**Computed values of formation energy, maximum zone-centre phonon frequency without LO shift and minimum optical phonon frequency for crystals of three elements**

Calculations with r2SCAN in VASP yield the formation energy, maximum zone-centre phonon frequency without LO shift and minimum optical phonon frequency of 6 crystals of three elements, which the table collects.

```
crystal      structure  formation energy (eV/atom)  max. phonon at Γ, no LO shift (cm⁻¹)  min. optical phonon at Γ (cm⁻¹)
HfSnTe4           Imma                      -0.531                                 169.7                            19.42
Cd3TeSe2          P3m1                      -0.671                                 189.9                            27.57
HfAlAu    half-Heusler                      -0.618                                 257.5                           163.17
TaFeSb    half-Heusler                      -0.195                                 274.5                           181.88
In3As2P          I-4m2                      -0.380                                 303.2                            54.02
ScNiP     half-Heusler                      -1.145                                 314.1                           247.99
```

In this table, the minimum optical phonon frequency and the formation energy are not related in any clear way. The highest formation energy in the table belongs to TaFeSb, the lowest formation energy to ScNiP.